# Computed values of outward shift of the neighbours and maximum shift of a host atom for titanium vacancies in crystals that contain oxygen

This table holds calculated outward shift of the neighbours and maximum shift of a host atom for 14 titanium vacancies in crystals that contain oxygen. I ran the calculations in MACE 0.3.16 at the MACE-MPA-0 level.

| crystal | crystal structure | defect | mean outward shift of neighbours (Å) | max. shift of a host atom (Å) |
|---|---|---|---|---|
| HfTi2VO8 | Cmmm | Ti vacancy, cell of 23 atoms | 0.19 | 0.330 |
| TiTaO4 | Cmmm | Ti vacancy, cell of 23 atoms | 0.17 | 0.224 |
| BaTi2PbO6 | Imm2 | Ti vacancy, cell of 29 atoms | 0.28 | 1.104 |
| Ti4PbP6O24 | R-3 | Ti vacancy (site 2 of 2), cell of 34 atoms | 0.33 | 0.769 |
| La4Ti5Te3O24 | P1 | Ti vacancy (site 1 of 5), cell of 35 atoms | 0.24 | 0.588 |
| Ba2ZrTiO6 | Fm-3m | Ti vacancy, cell of 39 atoms | 0.10 | 0.101 |
| TiVO4 | Cmmm | Ti vacancy, cell of 23 atoms | 0.19 | 0.249 |
| HfTi2WO8 | Cmm2 | Ti vacancy (site 2 of 2), cell of 23 atoms | 0.26 | 0.405 |
| MgTiO3 | C2/m | Ti vacancy, cell of 29 atoms | 0.18 | 0.903 |
| Mg2TiSiO6 | R3 | Ti vacancy, cell of 39 atoms | 0.18 | 0.398 |
| TiNbO4 | I-4m2 | Ti vacancy, cell of 29 atoms | 0.17 | 0.222 |
| TiFeO3 | R3c | Ti vacancy, cell of 39 atoms | 0.27 | 0.368 |
| BaSrTi2O6 | Imm2 | Ti vacancy, cell of 29 atoms | 0.16 | 0.264 |
| TiSi2O6 | C222 | Ti vacancy, cell of 35 atoms | -0.04 | 0.093 |

The outward shift of the neighbours tends to grow with the maximum shift of a host atom, with some exceptions. One deviation concerns the Ti vacancy in MgTiO3 and the Ti vacancy in TiFeO3: with 0.903 Å against 0.368 Å, the Ti vacancy in MgTiO3 has the larger maximum shift of a host atom, yet its outward shift of the neighbours, 0.18 Å, is smaller than the 0.27 Å of the Ti vacancy in TiFeO3. The outward shift of the neighbours ranges from -0.04 Å for the Ti vacancy in TiSi2O6 to 0.33 Å for the Ti vacancy in Ti4PbP6O24.